**Worked example: volume per atom, elastic constant C13 and elastic constant C33 of crystals that contain silver**

In this exercise we work with 12 crystals that contain silver, whose volume per atom, elastic constant C13 and elastic constant C33 were computed at the PET-OMat-S level in UPET 0.3.1.

| crystal | structure | volume per atom (Å³) | C13 (GPa) | C33 (GPa) |
|---|---|---|---|---|
| AlAgAu4 | P-6m2 | 17.58 | 83.2 | 189.1 |
| LiLaAg | P-6m2 | 24.83 | 32.4 | 35.7 |
| Ag4Pt3Ir | P-6m2 | 16.27 | 97.9 | 263.1 |
| Ni2Cu3AgSn2 | R3m | 14.67 | 84.3 | 185.2 |
| Al5CoAg2 | P-3m1 | 15.63 | 69.9 | 142.6 |
| Mg6AgAu | P4/mmm | 19.82 | 43.8 | 56.7 |
| CoCu5Ag2 | P3m1 | 13.36 | 82.5 | 205.2 |
| Cs2CrAgCl6 | P-3m1 | 31.30 | 1.1 | 26.2 |
| SrAg4SbP | R3m | 22.12 | 31.1 | 80.7 |
| VAg3 | P4/mmm | 16.76 | 86.0 | 130.2 |
| SrAl2Ag | P4/mmm | 22.30 | 40.7 | 92.7 |
| CuAgPdSn | R3m | 16.78 | 69.7 | 167.1 |

Next, set volume per atom against elastic constant C33. On the whole, the crystals with a larger volume per atom are those with a lower elastic constant C33. AlAgAu4 runs against this trend. Its volume per atom is larger than that of Al5CoAg2 (17.58 Å³ against 15.63 Å³), yet its elastic constant C33 is higher (189.1 GPa against 142.6 GPa). We find a further exception in Ag4Pt3Ir and Ni2Cu3AgSn2. Although Ag4Pt3Ir has the larger volume per atom of the two, 16.27 Å³ compared with 14.67 Å³, its elastic constant C33 (263.1 GPa) is higher than that of Ni2Cu3AgSn2 (185.2 GPa).